Here we have 11 crystals that contain silicon, and for each of them the elastic constant C12 and volume per atom as calculated with PET-OMat-S. The calculations were run in UPET 0.3.1.

```
crystal,C12 (GPa),volume per atom (Å³)
Si7Sn (P-43m),53.11,22.046
Sr4Al3GaSi4H4 (P3m1),34.05,19.059
TiPdSi4 (R-3m),85.83,16.174
CoPt2Si6 (I4/mmm),92.19,15.063
TaNbWSi6 (I4mm),158.45,14.408
PtIr3Si4 (P4mm),248.04,14.254
VNi2RuSi8 (P4/mmm),67.11,14.162
TaRu3Si2 (P4/mmm),140.59,13.699
Ni3Ir3Si2Ge (P-6),170.27,12.757
Ni7Si2Ge2 (P3m1),183.09,12.023
Si5PbN8 (I-4),153.69,10.928
```

No crystal in the table exceeds Si7Sn in volume per atom, which reaches 22.046 Å³ there, and none falls below Si5PbN8, at 10.928 Å³. On the whole, crystals with a larger volume per atom have a lower elastic constant C12, though there are exceptions.

The tendency does not always hold. For PtIr3Si4 the volume per atom is 14.254 Å³, for Si5PbN8 it is 10.928 Å³. The elastic constant C12 of PtIr3Si4 is 248.04 GPa, which is higher than the 153.69 GPa of Si5PbN8. Compare PtIr3Si4 with VNi2RuSi8. The volume per atom is almost equal (14.254 Å³ against 14.162 Å³), while the elastic constant C12 is 248.04 GPa for the one and 67.11 GPa for the other. A calculation of this kind does not establish that each crystal can be made, and some of these are known only on paper.